Calculations with LDA, run in GPAW 26.7.0, supply the density of states near the Fermi level and work function of the 10 films that contain indium in the table. We take the geometries from an earlier relaxation with PBEsol.

```
crystal          crystal structure                     film  DOS within 0.2 eV of the Fermi level (states/eV per atom)  work function (eV)
InN(110)                 rock salt                   11.5 Å                                                        0.2                4.76
Li5In4(0001)                 P-3m1                    8.8 Å                                                        0.3                3.07
InAu3(100)                       –   7 Å, Au at the surface                                                        0.4                5.03
InAg2Sn(010)                     –  10 Å, In at the surface                                                        0.4                4.45
Zn2Al16In3(100)                  –  14 Å, Zn at the surface                                                        0.4                4.36
Ta3Al2In(110)                    –  12 Å, In at the surface                                                        0.5                4.31
InSn2(110)                       –  12 Å, In at the surface                                                        0.7                4.16
Sc2In(10-10)              P6_3/mmc                    4.3 Å                                                        1.5                3.72
Ta2In3(110)                      –  13 Å, Ta at the surface                                                        1.7                4.96
InCo2Au(100)                     –   7 Å, Co at the surface                                                        1.7                4.62
```

Li5In4(0001) has the smallest work function of the set and InAu3(100) the largest, with 3.07 eV and 5.03 eV. The density of states near the Fermi level and the work function show no clear relation in this table.